# Computed substitution energy, distance to the site's neighbours and gap between filled and empty levels for point defects in crystals that contain titanium

For 9 point defects in crystals that contain titanium, the substitution energy, distance to the site's neighbours and gap between filled and empty levels were calculated with PBEsol in the unnamed code. The values are collected in the following table.

| crystal | crystal structure | defect | substitution energy (eV) | mean distance to neighbours (Å) | gap between filled and empty levels (eV) |
|---|---|---|---|---|---|
| SrTiO3 | I4/mcm | Pd-doped, cell of 40 atoms | 8.52 | 1.975 | 1.24 |
| Ti4Bi2O11 | C2/m | V-doped, cell of 34 atoms | 2.25 | 1.944 | 0.32 |
| ZrTiP2Cl2 | – | Bi-doped, sheet, cell of 36 atoms | 2.87 | 2.934 | 0.06 |
| Zr2HfTiO8 | P2 | N-doped, cell of 48 atoms | 5.57 | 2.074 | 0.63 |
| Y2Ti2O7 | Fd-3m | P-doped, cell of 44 atoms | 7.19 | 2.393 | 0.54 |
| SrCaTi2O6 | I-42m | Bi-doped, cell of 40 atoms | 5.27 | 2.541 | 0.00 |
| BaSrTi2O6 | R3m | Cl-doped, cell of 30 atoms | 2.97 | 2.442 | 0.00 |
| TiO2 | Pbcn | P-doped, cell of 24 atoms | 6.32 | 2.212 | 0.02 |
| HfTiO4 | I-4m2 | Pd-doped, cell of 30 atoms | 8.99 | 2.008 | 1.41 |

The distance to the site's neighbours and the gap between filled and empty levels tend to move in opposite directions: where the distance to the site's neighbours is larger, the gap between filled and empty levels is mostly smaller. The trend does not hold for Bi-doped ZrTiP2Cl2 and Cl-doped BaSrTi2O6. Although the distance to the site's neighbours of Bi-doped ZrTiP2Cl2 is larger, at 2.934 Å compared with 2.442 Å, its gap between filled and empty levels is larger: 0.06 eV against 0.00 eV. The gap between filled and empty levels of Pd-doped SrTiO3 is 1.24 eV and that of V-doped Ti4Bi2O11 is 0.32 eV, a clear difference, even though their distance to the site's neighbours is nearly equal at 1.975 Å and 1.944 Å. Each defect is neutral. Its energy is taken for atoms exchanged with the pure elements.